The table lists the minimum direct gaps of 13 crystals of three elements, calculated with G0W0@PBE in VASP 6.6.1. Structural relaxation had been performed beforehand with PBE+D3(BJ). The mean atomic mass in the table was obtained directly from the formula and not from the calculations.

```
crystal          minimum direct gap (eV)  mean atomic mass (u)
HgPbSe2 (R3m)                       1.02                 141.4
WTeSe (P6_3mc)                      1.71                 130.1
WTeSe (R3m)                         1.77                 130.1
LaScTe3 (P3m1)                      2.22                 113.3
Hf3Se5S (P3m1)                      2.04                 106.9
SbSI (P2_1/m)                       2.19                  93.6
Ga4Se3S (Pm)                        1.87                  68.5
Al2TeSe (P-6m2)                     2.18                  65.1
ScInO3 (P3m1)                       2.12                  41.6
Al2SeS (P-6m2)                      3.28                  41.2
AlClO (Pmmn)                        8.73                  26.1
AlB3N4 (Pmm2)                       4.43                  14.4
Li2MgO2 (P-3m1)                     7.73                  14.0
```

Of the crystals listed, AlClO had the largest minimum direct gap (8.73 eV) and HgPbSe2 the smallest (1.02 eV). A larger minimum direct gap was, as a rule, accompanied by a lower mean atomic mass. Against this tendency, the minimum direct gap of LaScTe3 (2.22 eV) exceeded that of Ga4Se3S (1.87 eV), while the mean atomic mass of LaScTe3, at 113.3 u, was higher than that of Ga4Se3S, at 68.5 u. A mean minimum direct gap of 6.19 eV was found for the 3 crystals that contain oxygen, and one of 2.27 eV for the rest.